### Crystals that contain tin: Fermi velocity, mean nearest-neighbour distance and density

Table lists 7 crystals that contain tin with Fermi velocity, mean nearest-neighbour distance and density, calculated with r2SCAN in VASP. Mean atomic mass: taken from the formula, not computed.

| crystal | mean Fermi velocity (×10⁵ m/s) | mean nearest-neighbour distance (Å) | density (g/cm³) | mean atomic mass (u) |
|---|---|---|---|---|
| NiAuSnBi (P3m1) | 7.64 | 2.664 | 11.498 | 145.84 |
| Ag3Sn (Cu3Au type) | 12.11 | 2.986 | 9.750 | 110.58 |
| Cd2AgSn (F-43m) | 10.86 | 3.070 | 8.414 | 112.85 |
| LiAuSn2 (P-3m1) | 10.09 | 2.756 | 8.095 | 110.33 |
| InSn (P3m1) | 10.13 | 3.299 | 7.193 | 116.76 |
| SnPb (P-6m2) | 4.01 | 2.893 | 7.016 | 162.95 |
| ZnSnTeSe (P4/mmm) | 7.76 | 2.894 | 6.358 | 97.67 |

Crystals with a larger mean nearest-neighbour distance mostly have a higher Fermi velocity as well. InSn vs Ag3Sn: the mean nearest-neighbour distance of InSn is larger (3.299 Å vs 2.986 Å), its Fermi velocity lower (10.13 ×10⁵ m/s vs 12.11 ×10⁵ m/s). Contrary to the trend. SnPb and ZnSnTeSe match closely in mean nearest-neighbour distance (2.893 Å vs 2.894 Å) while differing in Fermi velocity (4.01 ×10⁵ m/s vs 7.76 ×10⁵ m/s).